Computed net spin moments per atom for a set of crystals that contain germanium

What follows is a table of net spin moments per atom for 7 crystals that contain germanium, computed with FLEUR at the revPBE level. The geometries come from an earlier relaxation with PBEsol and were kept as they were for the present calculations. The mean atomic mass in the table is not a result of the calculations but follows directly from the chemical formula.

```
crystal,structure,net moment per atom (μB),mean atomic mass (u)
LaCrGe3,P6_3/mmc,0.251,81.76
FeCu2GeS4,I-42m,0.478,47.98
Fe6Si3Ge2Sn,P3m1,0.547,56.94
MnCo2Ge,Heusler,1.250,61.36
Mn3Ge,Cu3Au type,1.278,59.36
FeCo2Ge,Heusler,1.384,61.59
Fe3Ge,Cu3Au type,1.586,60.04
```

Of all entries, Fe3Ge has the largest net spin moment per atom, at 1.586 μB, while LaCrGe3 has the smallest net spin moment per atom, at 0.251 μB. No clear trend connects the net spin moment per atom with the mean atomic mass here.